### Results table: minimum direct gap and density of crystals of space group Cc

For 9 crystals of space group Cc, the minimum direct gap and density were calculated in Quantum ESPRESSO 7.5 at the PBEsol level and are listed below. The column for mean atomic mass follows from each formula and is not an output of the calculations.

```
crystal     minimum direct gap (eV)  density (g/cm³)  mean atomic mass (u)
Ge2SiN4                       2.680             5.08                 32.77
Ag2GeS3                       0.295             4.95                 64.09
SrLa2P2Cl2                    1.060             4.62                 71.18
Si3Ge3N8                      3.389             4.28                 29.59
SbNO                          1.672             4.17                 50.59
AsNO                          3.023             3.82                 34.98
ZnSiS3                        2.466             3.10                 37.93
PNO                           5.507             2.65                 20.33
SiO2                          5.621             2.17                 20.03
```

Where mean atomic mass is higher, minimum direct gap is usually smaller. One exception: SrLa2P2Cl2 has the higher mean atomic mass (71.18 u against 64.09 u for Ag2GeS3), yet its minimum direct gap (1.060 eV) is larger than that of Ag2GeS3 (0.295 eV). Splitting the table, the 4 crystals that contain oxygen average 3.956 eV in minimum direct gap, while the remaining ones average 1.978 eV.